Here we collect the mean nearest-neighbour distance and density of 10 crystals of two elements. The values come from calculations with HISS, run in the unnamed plane-wave code. The mean atomic mass comes from the chemical formula, not from the calculations.

\begin{tabular}{lrrr}
\hline
crystal & mean nearest-neighbour distance (Å) & mean atomic mass (u) & density (g/cm³) \\
\hline
Ir3Ge (I4/mcm) & 2.50 & 162 & 19.41 \\
Pt2Rh (I4/mmm) & 2.69 & 164 & 18.79 \\
RuGe (Pnma) & 2.49 & 87 & 10.09 \\
InSb (R-3m) & 3.02 & 118 & 7.12 \\
NiO (R-3m) & 2.08 & 37 & 6.87 \\
CdO (wurtzite) & 2.18 & 64 & 6.66 \\
GaAs (wurtzite) & 2.44 & 72 & 5.35 \\
BAs (wurtzite) & 2.05 & 43 & 5.31 \\
ZnS (P3m1) & 2.33 & 49 & 4.13 \\
AlN (P4\_2/mnm) & 1.85 & 20 & 3.20 \\
\hline
\end{tabular}

Ir3Ge has the highest density in the table, 19.41 g/cm³. AlN has the lowest, 3.20 g/cm³. There is a trend between the mean atomic mass and the density. Crystals with a higher mean atomic mass mostly show a higher density.

GaAs and NiO break the pattern. The mean atomic mass is 72 u for GaAs and 37 u for NiO. The density is 5.35 g/cm³ for GaAs and 6.87 g/cm³ for NiO, so that of GaAs is lower. GaAs has heavier atoms, yet it is less dense than NiO. Its atoms take up more room, at 22.438 Å³ against 9.022 Å³. That accounts for the difference.